# Mean nearest-neighbour distance and density of crystals that contain tungsten

I ran PW91 calculations in VASP 6.6.1 for 9 crystals that contain tungsten. The table gives their mean nearest-neighbour distance and density. The mean atomic mass was not calculated. It is read off from the formula of each crystal.

\begin{tabular}{lrrrr}
\hline
crystal & structure & mean atomic mass (u) & mean nearest-neighbour distance (Å) & density (g/cm³) \\
\hline
WMoO6 & P4mm & 47 & 1.8241 & 5.41 \\
NbAl6W & Cmmm & 55 & 2.7095 & 5.84 \\
WSiC2 & P6\_3mc & 59 & 1.9415 & 8.28 \\
W2MoSi3Ge3 & C2 & 85 & 2.6257 & 9.68 \\
WBiAs & Pmn2\_1 & 156 & 2.6197 & 11.26 \\
WMoN2 & P-3m1 & 77 & 2.1860 & 12.56 \\
WN & NiAs type & 99 & 2.1962 & 16.04 \\
W2C & Pbcn & 127 & 2.1187 & 16.61 \\
TaW & Cmmm & 182 & 2.7889 & 17.78 \\
\hline
\end{tabular}

The density of TaW is the highest here, 17.78 g/cm³. The density of WMoO6 is the lowest, 5.41 g/cm³. Crystals with a higher mean atomic mass mostly have a higher density as well. It is a tendency, not a strict rule. WBiAs and WN go against this. WBiAs has the higher mean atomic mass, 156 u against 99 u. Yet its density is lower, 11.26 g/cm³ against 16.04 g/cm³. The atoms of WBiAs are heavier than those of WN. Even so, WBiAs is less dense. Each atom in WBiAs has 22.99 Å³ of space, against 10.24 Å³ in WN. Since density is mean atomic mass divided by volume per atom, the extra room outweighs the extra mass.